## Elastic constant C11, elastic constant C12 and Young's modulus for crystals of two elements

This table collects 7 crystals of two elements together with their elastic constant C11, elastic constant C12 and Young's modulus. The values come from calculations with PBE+D4, run in VASP 6.6.1.

```
crystal             C11 (GPa)  C12 (GPa)  Young's modulus (GPa)
CsBr (rock salt)        28.06          3                  13.82
AlSb (zinc blende)      81.59         42                  74.57
GaAs (zinc blende)     108.80         50                 106.73
AlAs (wurtzite)        131.09         52                  99.16
InP (zinc blende)       91.88         52                  80.93
GaP (zinc blende)      135.47         61                 133.24
ZnO (wurtzite)         193.78        116                 107.85
```

The Young's modulus runs from 13.82 GPa for CsBr up to 133.24 GPa for GaP. Crystals with a higher elastic constant C11 mostly have a higher Young's modulus as well. AlAs and GaAs go against this. With 131.09 GPa, AlAs has the higher elastic constant C11 (for GaAs it is 108.80 GPa), but the Young's modulus of AlAs, 99.16 GPa, is lower than that of GaAs, 106.73 GPa.